Computed values for magnesium vacancies in crystals that contain oxygen: maximum shift of a host atom and outward shift of the neighbours

The table lists the maximum shift of a host atom and outward shift of the neighbours of 13 magnesium vacancies in crystals that contain oxygen. The values were calculated with SevenNet-0 in SevenNet.

```
crystal   crystal structure                                      defect  max. shift of a host atom (Å)  mean outward shift of neighbours (Å)
MgGeO3                   Cm  Mg vacancy (6-fold site), cell of 29 atoms                           0.78                                 0.192
MgIr2O4              spinel                Mg vacancy, cell of 27 atoms                           0.36                                 0.200
Mg3Al2O6                R3m  Mg vacancy (site 2 of 3), cell of 43 atoms                           0.26                                 0.241
Mg5ZnO6                  Cm  Mg vacancy (site 5 of 5), cell of 35 atoms                           0.22                                 0.193
MgTa2O6              Pmn2_1                Mg vacancy, cell of 35 atoms                           0.22                                 0.163
Mg2GeO4                Imma  Mg vacancy (site 1 of 3), cell of 27 atoms                           0.21                                 0.112
MgTaNbO6            P-42_1m                Mg vacancy, cell of 35 atoms                           0.18                                 0.109
MgMnO3                  R-3                Mg vacancy, cell of 39 atoms                           0.17                                 0.076
MgTi2O5                Cmcm                Mg vacancy, cell of 47 atoms                           0.15                                 0.110
Mg3ZnO4                R-3m  Mg vacancy (site 1 of 2), cell of 31 atoms                           0.15                                 0.123
Mg2ZnO3               P-3m1  Mg vacancy (site 1 of 3), cell of 47 atoms                           0.12                                 0.123
MgAl2O4              spinel                Mg vacancy, cell of 27 atoms                           0.08                                 0.074
MgSb2O6            P4_2/mnm                Mg vacancy, cell of 35 atoms                           0.06                                 0.039
```

The Mg vacancy in MgGeO3 has the largest maximum shift of a host atom in the table (0.78 Å). The smallest belongs to the Mg vacancy in MgSb2O6 (0.06 Å). The table shows a tendency. The larger the outward shift of the neighbours, the larger the maximum shift of a host atom, in most cases. The Mg vacancy in Mg2ZnO3 goes against this tendency when set beside the Mg vacancy in MgTaNbO6. Its outward shift of the neighbours is larger (0.123 Å against 0.109 Å). Its maximum shift of a host atom is smaller (0.12 Å against 0.18 Å).